# Calculated density of states near the Fermi level and work function of films with (110) faces

The following table gives 16 films with (110) faces together with their density of states near the Fermi level and work function, as obtained from r2SCAN calculations run in VASP 6.6.1. Keep in mind that a different method, PBEsol, was used to relax the crystal structures before these calculations were done.

```
crystal,crystal structure,film,DOS within 0.2 eV of the Fermi level (states/eV per atom),work function (eV)
LiMgSb(110),half-Heusler,15.6 Å,0.08,2.74
LiAl(110),Fd-3m,6.7 Å,0.24,4.13
ZrSi2(110),Cmcm,10.7 Å,0.31,3.04
K2AuHg3(110),–,"9 Å, Au at the surface",0.33,3.03
TaC(110),–,"9 Å, Ta at the surface",0.34,3.92
HfTi2N3(110),I4/mmm,8.7 Å,0.46,2.31
TiNbSi4(110),F222,6.2 Å,0.57,4.21
CoSi2(110),fluorite,7.5 Å,0.59,5.04
CaLaCd2(110),–,"11 Å, Ca at the surface",0.61,3.20
AlNi2Cu(110),Pmm2,4.2 Å,0.67,4.85
TiMoN(110),I4_1md,7.4 Å,0.74,3.44
Fe2CoNi(110),Pmmm,8.1 Å,0.95,4.94
TiW6(110),C2/m,4.3 Å,0.97,4.50
TiCuRu2(110),P4/mmm,8.7 Å,1.06,4.50
NiPt(110),P4/mmm,9.5 Å,1.06,5.25
VIr(110),P4/mmm,9.6 Å,1.06,4.77
```

Of all the crystals in the table, NiPt(110) has the largest work function, at 5.25 eV, and HfTi2N3(110) the smallest work function, at 2.31 eV. A higher density of states near the Fermi level and a larger work function tend to go together in these crystals, even if not every crystal fits the pattern. TiW6(110) and CoSi2(110) are an example that does not fit. Although the density of states near the Fermi level of TiW6(110) is higher (0.97 states/eV per atom, versus 0.59 states/eV per atom for CoSi2(110)), its work function is smaller (4.50 eV, versus 5.04 eV).